We calculated the band gap and volume per atom of 16 crystals of space group P1 with PBE, running the calculations in VASP 6.6.1. The table gathers the results. Unlike the other values, the mean atomic mass is simply worked out from the formula of each crystal.

| crystal | mean atomic mass (u) | band gap (eV) | volume per atom (Å³) |
|---|---|---|---|
| Pb4AsTe2Br | 155 | 0.3 | 33.78 |
| In2CdTe4 | 122 | 0.4 | 37.21 |
| Ta2Nb2As3P | 100 | 0.0 | 17.23 |
| ZnCuPd2Ir4B4 | 96 | 0.0 | 12.42 |
| AlIn3As2P2 | 73 | 0.5 | 26.35 |
| Si10GeSn8C | 66 | 0.0 | 24.69 |
| Al5GaIn6As2P10 | 56 | 1.1 | 23.88 |
| Al2CuAgSe2S2 | 56 | 1.2 | 21.84 |
| Zr2HfTiO8 | 45 | 3.1 | 11.60 |
| Cs4NaLi3Si2O8 | 42 | 3.5 | 17.52 |
| MgW2P2O10 | 41 | 0.0 | 12.82 |
| Al4GaIn3N8 | 40 | 1.5 | 12.66 |
| Al2GaInN4 | 37 | 1.8 | 12.11 |
| Mg4HfSi2SnN8 | 35 | 2.3 | 12.37 |
| ZrTiSi2O8 | 27 | 4.1 | 21.76 |
| Al10GaBN12 | 22 | 3.7 | 10.29 |

Splitting the table helps here. Crystals that contain oxygen, 4 in all, average 2.7 eV in band gap, and the rest average 1.1 eV. A crystal with a larger band gap will, more often than not, have a lower mean atomic mass. The trend breaks for AlIn3As2P2 and MgW2P2O10: AlIn3As2P2 has a larger band gap (0.5 eV, against 0.0 eV for MgW2P2O10), but the mean atomic mass of AlIn3As2P2 is higher, at 73 u against 41 u. In2CdTe4 and Si10GeSn8C break the trend as well: In2CdTe4 has the larger band gap (0.4 eV against 0.0 eV), yet its mean atomic mass of 122 u is higher than the 66 u of Si10GeSn8C.